Crystals that contain platinum, calculated density of states near the Fermi level and Fermi velocity

The density of states near the Fermi level and Fermi velocity below were calculated for 6 crystals that contain platinum with AM05, using Quantum ESPRESSO. The geometries come from an earlier relaxation with PBE. Mean atomic masses are fixed by the formulas and need no calculation.

```
crystal             mean atomic mass (u)  DOS within 0.2 eV of the Fermi level (states/eV per atom)  mean Fermi velocity (×10⁵ m/s)
Fe3Pt (Cu3Au type)                  90.7                                                      1.098                             2.9
NiPtSi (I-4m2)                      94.0                                                      0.516                             5.5
AlPt (P4/mmm)                      111.0                                                      0.347                             8.8
FePt (CsCl type)                   125.5                                                      1.513                             2.9
PtSb (NiAs type)                   158.4                                                      0.477                             7.5
AuPt2Sn (Heusler)                  176.5                                                      0.463                             8.7
```

The highest density of states near the Fermi level belongs to FePt (1.513 states/eV per atom), the lowest to AlPt (0.347 states/eV per atom). A higher Fermi velocity tends to go with a lower density of states near the Fermi level.